## Mean nearest-neighbour distance, estimated Vickers hardness, Debye temperature and longitudinal speed of sound of crystals of four elements

Calculation setup: MACE-MPA-0+D3(BJ), code MACE. The table gives mean nearest-neighbour distance, estimated Vickers hardness, Debye temperature and longitudinal speed of sound for 7 crystals of four elements.

```
crystal      structure  mean nearest-neighbour distance (Å)  estimated Vickers hardness (GPa)  elastic Debye temperature (K)  longitudinal speed of sound (km/s)
Ga2In4Sb3P3         Cm                               2.5324                                 4                            232                               4.096
AlGa3In2As6       C222                               2.4972                                 4                            260                               4.433
Al3Ga3SbAs5         Cm                               2.4649                                 5                            308                               5.064
Ga3In3AsP5          Cm                               2.4192                                 5                            315                               5.087
AlGaIn3N5          R3m                               2.0064                                 8                            405                               5.639
SiGeSnN4        P2_1/m                               1.8071                                 8                            471                               6.966
Al3BP2N2         P-4m2                               1.9455                                11                            698                               8.797
```

Without exception, a crystal ranked higher in longitudinal speed of sound is also ranked higher in Debye temperature. Debye temperature ranges from 232 K for Ga2In4Sb3P3 to 698 K for Al3BP2N2. Splitting the table, the 3 crystals that contain nitrogen average 525 K in Debye temperature, against 279 K for all others.